## Table of maximum atomic spin moment and maximum gap near the Fermi level for point defects in crystals that contain nitrogen

Below are the maximum atomic spin moment and maximum gap near the Fermi level of 9 point defects in crystals that contain nitrogen. They were calculated, not measured. The method was PBEsol, and the program was GPAW 26.7.0.

```
crystal    crystal structure                                               defect  max. spin moment of an atom (μB)  max. gap near the Fermi level (eV)
NaNO3                   R-3c                           Ge-doped, cell of 30 atoms                               0.1                                 3.0
AlN                 wurtzite                          N vacancy, cell of 47 atoms                               0.1                                 2.9
Mg2SiGeN4                 Pc           Mg vacancy (site 1 of 2), cell of 31 atoms                               0.2                                 2.9
BN                         –                    Ge-doped, sheet, cell of 32 atoms                               0.2                                 2.6
AlBN2                 Pmc2_1                           Ge-doped, cell of 32 atoms                               0.1                                 1.9
SiGeN2O                 P2_1  N vacancy (next to 1 Ge and 2 Si), cell of 29 atoms                               0.1                                 1.6
Ge3N4                 P6_3/m                                              12.5% C                               0.2                                 0.9
Mg2GeSnN4                 Pc                                             12.5% Cu                               0.5                                 0.9
Sr2ZnN2               I4/mmm                           Al-doped, cell of 25 atoms                               0.0                                 0.2
```

A crystal's maximum gap near the Fermi level gives no clear hint of its maximum atomic spin moment in this set. The largest maximum gap near the Fermi level in the table belongs to Ge-doped NaNO3, with 3.0 eV. The smallest belongs to Al-doped Sr2ZnN2, with 0.2 eV.